## Formation energy and mean nearest-neighbour distance of crystals that contain antimony

We ran r2SCAN calculations in the unnamed plane-wave code for 20 crystals that contain antimony. The table shows the resulting formation energy and mean nearest-neighbour distance.

| crystal | formation energy (eV/atom) | mean nearest-neighbour distance (Å) |
|---|---|---|
| NaSb (zinc blende) | 0.60 | 3.0081 |
| Ni4Sn2BiSb (I4/mmm) | 0.17 | 2.5995 |
| B2SbAs (Pmm2) | 0.17 | 2.1552 |
| Tl6BiSb5 (P-4m2) | 0.10 | 2.9101 |
| AlB2SbAsP (Cm) | -0.01 | 2.1506 |
| In3Au12Sb (Fmm2) | -0.08 | 2.8925 |
| AlIn2SbN4 (I-4) | -0.10 | 2.0252 |
| CdSb (Pbca) | -0.10 | 2.8274 |
| Ti3W3Sb2 (R32) | -0.16 | 2.6218 |
| AlGaIn2Sb4 (P-4m2) | -0.23 | 2.7205 |
| AlGa2InSb3As (Pm) | -0.24 | 2.6019 |
| GaIn3Sb2As2 (P-4m2) | -0.28 | 2.6617 |
| GaInSbAs (P222_1) | -0.28 | 2.5905 |
| In4CdSb4S (R3m) | -0.32 | 2.7426 |
| Ga5SbAs4 (Imm2) | -0.40 | 2.4707 |
| NaLuRhSb (P4_222) | -0.47 | 2.8952 |
| Li8Ag4BiSb3 (P-43m) | -0.48 | 2.8565 |
| BaPtSb (P-6m2) | -1.09 | 2.9634 |
| SnSb2O6 (R3) | -1.33 | 2.0283 |
| KLiNbSbO6 (R3) | -2.22 | 2.0480 |

The mean nearest-neighbour distance is largest for NaSb (3.0081 Å) and smallest for AlIn2SbN4 (2.0252 Å). In this table, mean nearest-neighbour distance and formation energy show no clear relation. For AlIn2SbN4 and KLiNbSbO6, the mean nearest-neighbour distance is close: 2.0252 Å versus 2.0480 Å. The formation energy is not close: -0.10 eV/atom versus -2.22 eV/atom.